# Crystals that contain iron and their calculated maximum atomic spin moment and density

The table lists the maximum atomic spin moment and density of 15 crystals that contain iron. All values were calculated with PBEsol in VASP.

```
crystal             max. spin moment of an atom (μB)  density (g/cm³)
MnFeNi3Pt3 (P4mm)                               3.41             14.3
Fe5Ni3Pt2 (P4/mmm)                              2.71             11.8
Fe2CoPtB2 (Pma2)                                2.23             11.2
Fe6CoPt (P4/mmm)                                2.69             10.4
MnFeCo2Pd4 (Pmm2)                               3.72             10.4
Fe2CoNi4Pd (Pmma)                               2.90              9.5
Mn2FeGe (Ama2)                                  1.62              8.7
Cr5FeTe3Se3 (P3m1)                              3.21              7.0
SrScFe4Ge4 (C2/m)                               1.22              6.8
KLaFeBiO6 (F-43m)                               2.41              6.8
Fe2GeC4 (spinel)                                1.44              5.7
LiFeSe2 (I4_1/amd)                              2.41              5.4
FeCu2SnS4 (Fmm2)                                2.97              4.7
KZr2FeO6 (P4/mmm)                               3.79              4.6
V4FeS8 (F-43m)                                  3.06              4.1
```

Knowing the maximum atomic spin moment of a crystal here says little about its density. 3 crystals in the table contain germanium. Their mean maximum atomic spin moment is 1.43 μB. The mean for the other crystals is 2.96 μB.